Below you'll find volume per atom and formation energy of 12 crystals that contain nickel, as calculated with HSE06 in the unnamed plane-wave code. Keep in mind that the mean atomic mass is simply worked out from the formula.

```
crystal     structure  volume per atom (Å³)  mean atomic mass (u)  formation energy (eV/atom)
Sr2NiCuAs2      P-6m2                  22.0                    75                      -0.889
NiPt2Sn        P4/mmm                  15.0                   142                      -0.463
NiPd2Sn        P4/mmm                  14.9                    98                      -0.474
NiIrGe2        Pmc2_1                  14.3                    99                      -0.410
Al3Ni2          P-3m1                  13.5                    40                      -0.677
NiW              Pmma                  13.0                   121                       0.200
GaNi4Ge3        Im-3m                  12.3                    65                      -0.178
SrNiO3         P6_3mc                  12.1                    39                      -1.731
NiCu3          I4/mmm                  11.5                    62                       0.066
Ni8W           I4/mmm                  10.9                    73                       0.138
Ni5PdC2            C2                  10.2                    53                       0.137
NiC              Cmcm                   8.1                    35                       0.613
```

Sr2NiCuAs2 has the largest volume per atom here (22.0 Å³), and NiC the smallest (8.1 Å³). There is a tendency for mean atomic mass and volume per atom to rise together: where the mean atomic mass is higher, the volume per atom is usually larger too. An exception shows up with Ni8W, whose mean atomic mass of 73 u is higher than that of Al3Ni2 (40 u). Its volume per atom, 10.9 Å³, is nonetheless smaller than the 13.5 Å³ of Al3Ni2.